## Table of formation energies for crystals that contain cadmium

For 10 crystals that contain cadmium, the formation energies were calculated with PBE, using VASP 6.6.1, and are given in the following table. No calculation enters the mean atomic mass, which is given by the formula of each crystal.

```
crystal	structure	formation energy (eV/atom)	mean atomic mass (u)
CdOs4PbB4	Cmmm	0.2962	112.4
CdHg3	P6_3/mmc	0.0250	178.5
Cd4Au	Ccce	-0.0462	129.3
HgCdTe2	P-6m2	-0.1601	142.1
Zn2Cd4PdPt	Pmm2	-0.1883	110.2
CdHg3Te2SeS	Cm	-0.2347	135.1
CdCuS2	P-4m2	-0.3291	60.0
CaCdAsI	Pmm2	-0.7662	88.6
Mg2CdPCl3	P4/mmm	-1.1348	42.6
MgCdSn2O4	Amm2	-1.3978	54.8
```

The highest formation energy in the table belongs to CdOs4PbB4, with 0.2962 eV/atom, and the lowest to MgCdSn2O4, with −1.3978 eV/atom. The formation energy and the mean atomic mass tend to rise together across the table. Of CdOs4PbB4 and HgCdTe2, it is CdOs4PbB4 that has the higher formation energy (0.2962 eV/atom, against −0.1601 eV/atom for HgCdTe2). Its mean atomic mass, however, is lower: 112.4 u against 142.1 u. Whether each of these crystals can be synthesized is not decided by such calculations, and some are known only as computed structures.